We calculated the effective electron mass and band gap of 11 crystals that contain silicon. The method was LDA, and the program was VASP. The geometries used here come from an earlier relaxation with r2SCAN. The column for mean atomic mass needs no calculation. The formula of each crystal determines it.

```
crystal,structure,mean atomic mass (u),electron mass (mₑ),band gap (eV)
SnSiO4,P6_3mc,35,0.50,2.962
Si2C3,I-4m2,18,0.37,1.138
SiGeO4,P2_1,27,0.54,4.369
Mg4SiGeO8,P3m1,23,0.42,3.953
Ge2SiN4,Cc,33,0.32,2.666
SiGeO4,Fmmm,27,0.54,4.023
TiSiGe2O8,Pmmn,29,1.04,1.525
Zn3SiGe2C3S3,P31c,42,0.35,1.373
TiSi2GeO8,Immm,25,1.04,1.477
K3SiBr7,P4/mbm,64,0.88,1.732
Sr3Si2As4,C2/c,69,0.41,0.831
```

Within this set, the band gap does not follow the effective electron mass in any evident way.